Calculated lattice parameter a and density of crystals with the Heusler structure

Using MACE with MACE-MPA-0, we calculated the lattice parameter a and density of 14 crystals with the Heusler structure. The results are tabulated here. The mean atomic mass is not a calculated result but follows from the formula.

```
crystal  a (Å)  density (g/cm³)  mean atomic mass (u)
AgAuHg2  6.873             14.4                 176.5
FeNi2Ir  5.842             12.2                  91.4
TaAlRu2  6.181             11.5                 102.5
NiRh2Sn  6.178             10.8                  95.8
FeNi2Rh  5.835              9.2                  69.0
HfBe2Co  5.771              8.8                  63.9
LiPd2Sb  6.372              8.8                  85.4
MnNi2Sb  6.090              8.7                  73.5
LiAl2Ir  6.025              7.7                  63.3
LiAg2Sb  6.738              7.5                  86.1
TiAlNi2  5.881              6.3                  48.1
LiAl2Co  5.836              4.0                  30.0
CsNa2Sb  8.081              3.8                  75.2
Ca2LiAl  7.599              1.7                  28.5
```

Densities range from 1.7 g/cm³ for Ca2LiAl to 14.4 g/cm³ for AgAuHg2. Where the density is higher, the mean atomic mass is usually higher too. This does not hold for FeNi2Rh and LiAg2Sb: FeNi2Rh has the higher density (9.2 g/cm³ against 7.5 g/cm³), but its mean atomic mass is lower (69.0 u against 86.1 u). LiAg2Sb is less dense than FeNi2Rh despite its heavier atoms because each atom takes up more room, 19.12 Å³ against 12.42 Å³. Density is mean atomic mass divided by volume per atom, so the larger volume accounts for the difference. A further exception is LiAl2Ir: its density of 7.7 g/cm³ is higher than the 3.8 g/cm³ of CsNa2Sb, yet its mean atomic mass of 63.3 u is lower than that of CsNa2Sb (75.2 u). More room per atom explains why CsNa2Sb is less dense than LiAl2Ir although its atoms are heavier. Its volume per atom is 32.98 Å³, compared with 13.67 Å³, and density is mean atomic mass over volume per atom. The 5 crystals that contain lithium have a mean density of 5.9 g/cm³, the others 9.5 g/cm³.